A table of work function, mean nearest-neighbour distance and density of states near the Fermi level for films with (100) faces

Below are 12 films with (100) faces. For each one the table gives the work function, mean nearest-neighbour distance and density of states near the Fermi level, as calculated with LDA in SIESTA 5.4.2.

\begin{tabular}{lrrrrr}
\hline
crystal & crystal structure & film & work function (eV) & mean nearest-neighbour distance (Å) & DOS within 0.2 eV of the Fermi level (states/eV per atom) \\
\hline
Ba2Ca3N10(100) & – & 9 Å, Ba at the surface & 0.90 & 1.624 & 0.51 \\
Sr2Ca3N10(100) & – & 9 Å, Sr at the surface & 1.86 & 1.629 & 0.57 \\
Ca3Mg2N10(100) & – & 9 Å, Mg at the surface & 3.07 & 1.623 & 0.53 \\
Ta7Nb2B6(100) & – & 9 Å, Nb at the surface & 3.83 & 2.160 & 0.57 \\
Ta3B2(100) & – & 9 Å, Ta at the surface & 4.06 & 2.160 & 0.53 \\
HfFe2Ni2W(100) & – & 8 Å, Fe at the surface & 4.14 & 2.475 & 1.14 \\
Ta7V2B6(100) & – & 9 Å, V at the surface & 4.18 & 2.134 & 0.65 \\
InNiAg(100) & I4mm & 7.9 Å & 4.25 & 2.566 & 0.57 \\
Ta7Mo2B6(100) & – & 9 Å, Mo at the surface & 4.37 & 2.150 & 0.59 \\
Ag3Sn(100) & Pmmn & 9.6 Å & 4.74 & 2.880 & 0.24 \\
NiSi(100) & – & 10 Å, Si at the surface & 4.84 & 2.254 & 0.43 \\
Pd3Pt2(100) & – & 8 Å, Pd at the surface & 5.36 & 2.656 & 2.07 \\
\hline
\end{tabular}

The largest work function in the table belongs to Pd3Pt2(100) (5.36 eV). The smallest work function belongs to Ba2Ca3N10(100) (0.90 eV). On the whole, work function and mean nearest-neighbour distance go together here: where the work function is larger, the mean nearest-neighbour distance is usually larger too. Counterexample: Ta7Mo2B6(100), work function 4.37 eV, mean nearest-neighbour distance 2.150 Å, against HfFe2Ni2W(100), work function 4.14 eV, mean nearest-neighbour distance 2.475 Å. The work function is larger for Ta7Mo2B6(100), the mean nearest-neighbour distance smaller.